Each row below is one of 12 crystals of space group Pm that contain silicon, with its lattice parameter b, density of states near the Fermi level and volume per atom as calculated by SIESTA using AM05.

| crystal | b (Å) | DOS within 0.2 eV of the Fermi level (states/eV per atom) | volume per atom (Å³) |
|---|---|---|---|
| Zr3NiSi4 | 3.81 | 0.5 | 16.1 |
| ZrHfW2Si4 | 3.96 | 0.6 | 15.4 |
| CoPt3SiGe3 | 3.58 | 0.3 | 15.0 |
| ZrTaW2Si4 | 4.03 | 0.6 | 15.0 |
| ZrTiW2Si4 | 3.94 | 0.6 | 14.8 |
| CoPd3SiGe3 | 3.36 | 0.3 | 14.7 |
| Ta3NiSi4 | 3.76 | 0.4 | 14.3 |
| Ni2Pt2Si3Ge | 3.47 | 0.3 | 13.7 |
| Ti3NiSi4 | 3.93 | 0.5 | 13.6 |
| CoNi3SiGe3 | 3.28 | 0.3 | 12.7 |
| CoNi3Si2Ge2 | 3.22 | 0.3 | 12.4 |
| Co2Ni2Si3Ge | 3.13 | 0.4 | 11.9 |

As a rule of thumb for this set, the larger the lattice parameter b, the higher the density of states near the Fermi level, with some exceptions. The trend does not hold for CoPt3SiGe3 and Co2Ni2Si3Ge. CoPt3SiGe3 has a larger lattice parameter b than Co2Ni2Si3Ge (3.58 Å and 3.13 Å). Its density of states near the Fermi level of 0.3 states/eV per atom is still lower than the 0.4 states/eV per atom of Co2Ni2Si3Ge. The lattice parameter b increases step by step through CoNi3SiGe3 3.28 Å, CoPd3SiGe3 3.36 Å, CoPt3SiGe3 3.58 Å, a series in which only one element changes, down a single group.